## Table of c-axis lattice thermal conductivity at 300 K and lattice parameter a: crystals of space group P-4m2

The table lists c-axis lattice thermal conductivity at 300 K and lattice parameter a for 7 crystals of space group P-4m2, calculated with PET-MAD-S 1.6+D3(BJ) in UPET.

```
crystal    c-axis lattice thermal conductivity at 300 K (W/(m K))   a (Å)
Li2Zn2AsP                                                       6  4.0672
CdZnS2                                                         11  3.9323
In2SbAs                                                        12  4.4295
AlInAs2                                                        21  4.1344
GePbC2                                                         56  3.4435
GeSnC2                                                         93  3.3796
GeSiC2                                                        204  3.1457
```

The c-axis lattice thermal conductivity at 300 K is highest for GeSiC2, at 204 W/(m K), and lowest for Li2Zn2AsP, at 6 W/(m K). As c-axis lattice thermal conductivity at 300 K rises, lattice parameter a mostly falls. Against this tendency, the c-axis lattice thermal conductivity at 300 K of In2SbAs exceeds that of Li2Zn2AsP (12 W/(m K) against 6 W/(m K)), while its lattice parameter a is larger: 4.4295 Å against 4.0672 Å.